Table of mean nearest-neighbour distance and minimum direct gap for crystals that contain zirconium

The table below lists the mean nearest-neighbour distance and minimum direct gap of 10 crystals that contain zirconium, calculated with PBEsol in VASP. The mean atomic mass column is derived from the formula of each crystal, not calculated.

| crystal | mean nearest-neighbour distance (Å) | mean atomic mass (u) | minimum direct gap (eV) |
|---|---|---|---|
| SrSc2ZrO6 (I-42m) | 2.129 | 36 | 2.83 |
| ZrMoO5 (I4mm) | 1.859 | 38 | 0.85 |
| Sr2ZrTiO6 (Fm-3m) | 2.137 | 41 | 2.41 |
| SrCaZrSnO6 (P4mm) | 2.139 | 43 | 3.17 |
| Zr2HfTiO8 (P-42m) | 1.989 | 45 | 3.41 |
| CeZr3O8 (Amm2) | 2.122 | 45 | 2.12 |
| Ce3ZrO8 (C2/c) | 2.199 | 53 | 1.95 |
| Ba4Zr2SnPbO12 (I4/mmm) | 2.255 | 62 | 1.30 |
| ZrZnCu2Se4 (I-42m) | 2.424 | 75 | 0.78 |
| ZrHfSn2Se8 (C2) | 2.531 | 95 | 0.84 |

In general, the larger the mean nearest-neighbour distance, the higher the mean atomic mass, although the trend is not strict. The trend does not hold for every pair. Sr2ZrTiO6 has the larger mean nearest-neighbour distance (2.137 Å against 1.989 Å), yet its mean atomic mass is lower than that of Zr2HfTiO8 (41 u against 45 u). Of all entries, ZrHfSn2Se8 has the largest mean nearest-neighbour distance (2.531 Å) and ZrMoO5 the smallest (1.859 Å).